## Electron affinity, minimum direct gap and ionisation energy of films with (010) faces

The table lists 9 films with (010) faces with their electron affinity, minimum direct gap and ionisation energy. All values come from HSEsol calculations run in VASP 6.6.1. One point on the geometry. The structures come from an earlier relaxation with r2SCAN.

| crystal | crystal structure | film | electron affinity (eV) | minimum direct gap (eV) | ionisation energy (eV) |
|---|---|---|---|---|---|
| TiGeO4(010) | Cmmm | 6.5 Å | 5.76 | 3.31 | 9.065 |
| HfSnO4(010) | Pnc2 | 9.8 Å | 4.86 | 3.95 | 8.809 |
| MgV2O6(010) | C2/m | 3.5 Å | 4.52 | 4.11 | 8.634 |
| Sc2HfGeO7(010) | Cm | 13.2 Å | 2.26 | 5.55 | 7.803 |
| MgZn2CdO4(010) | Amm2 | 8.0 Å | 4.98 | 0.65 | 5.624 |
| ZnHg2Te3(010) | Imm2 | 6.9 Å | 3.87 | 1.67 | 5.538 |
| Cd2Pb3Se5(010) | C2/m | 9.0 Å | 3.57 | 1.83 | 5.212 |
| B3SbAs2(010) | Imm2 | 10.5 Å | 4.51 | 1.91 | 5.189 |
| Sc5GaN6(010) | C2/m | 4.7 Å | 3.08 | 0.41 | 3.458 |

In the table, Sc2HfGeO7(010) has the largest minimum direct gap. That value is 5.55 eV. At the other end sits Sc5GaN6(010), with 0.41 eV. Put the ionisation energy next to the minimum direct gap. Where the ionisation energy is higher, the minimum direct gap is mostly larger as well. TiGeO4(010) and Sc2HfGeO7(010) break the pattern. The ionisation energy of TiGeO4(010) is higher: 9.065 eV against 7.803 eV. But its minimum direct gap is smaller: 3.31 eV against 5.55 eV.